Table of mean nearest-neighbour distance and surface energy for films with (10-10) faces that contain oxygen

Each of the 8 films with (10-10) faces that contain oxygen in the table was calculated with PET-OMAD-S in UPET, and the columns give the resulting mean nearest-neighbour distance and surface energy.

| crystal | crystal structure | film | mean nearest-neighbour distance (Å) | surface energy (J/m²) |
|---|---|---|---|---|
| AlCuO2(10-10) | P6_3/mmc | 9.9 Å | 1.8488 | 1.035 |
| MgO(10-10) | P6_3/mmc | 12.1 Å | 1.9966 | 1.167 |
| CuRhO2(10-10) | R-3m | 3.5 Å | 1.8165 | 1.204 |
| InCuO2(10-10) | R-3m | 5.8 Å | 1.8574 | 1.316 |
| AlInO3(10-10) | P6_3/mmc | 8.5 Å | 1.9078 | 1.068 |
| ZnO(10-10) | wurtzite | 5.7 Å | 1.8731 | 0.916 |
| Al2GaInO6(10-10) | P-3m1 | 10.9 Å | 1.8935 | 1.159 |
| WTeO6(10-10) | R-3 | 5.9 Å | 1.8224 | 0.730 |

In this table, mean nearest-neighbour distance and surface energy show no clear relation. The largest mean nearest-neighbour distance in the table belongs to MgO(10-10) (1.9966 Å), the smallest to CuRhO2(10-10) (1.8165 Å). CuRhO2(10-10) and WTeO6(10-10) have nearly the same mean nearest-neighbour distance, 1.8165 Å and 1.8224 Å, but clearly different surface energy: 1.204 J/m² against 0.730 J/m².